# Crystals that contain lutetium: longitudinal speed of sound and volume per atom

For 9 crystals that contain lutetium we tabulate the longitudinal speed of sound and volume per atom. These are computed results, obtained with PBE using CP2K 2026.2.

| crystal | structure | longitudinal speed of sound (km/s) | volume per atom (Å³) |
|---|---|---|---|
| LuPtBi | half-Heusler | 3.414 | 25.08 |
| LuYCu2 | Heusler | 3.943 | 20.45 |
| LuAl2 | cubic Laves | 5.066 | 19.29 |
| LuGa3 | Cu3Au type | 3.694 | 18.82 |
| Lu2O3 | R-3 | 4.986 | 14.78 |
| Lu2InSbO6 | R3 | 4.973 | 14.34 |
| LuTaO4 | I4_1/amd | 4.743 | 14.32 |
| LuYO3 | P3m1 | 5.136 | 13.39 |
| LuTaO4 | Cmmm | 5.787 | 12.97 |

For the volume per atom, the extremes are LuPtBi (25.08 Å³) and LuTaO4 (Cmmm) (12.97 Å³), the former being the largest and the latter the smallest. There is a tendency, rather than a strict rule, for a larger volume per atom to accompany a lower longitudinal speed of sound. Compare LuAl2 with LuTaO4 (I4_1/amd). The volume per atom is 19.29 Å³ for LuAl2 and 14.32 Å³ for LuTaO4 (I4_1/amd), so LuAl2 has the larger volume per atom, but its longitudinal speed of sound is higher: 5.066 km/s against 4.743 km/s. The mean volume per atom is 13.96 Å³ among the 5 crystals that contain oxygen and 20.91 Å³ among those that do not.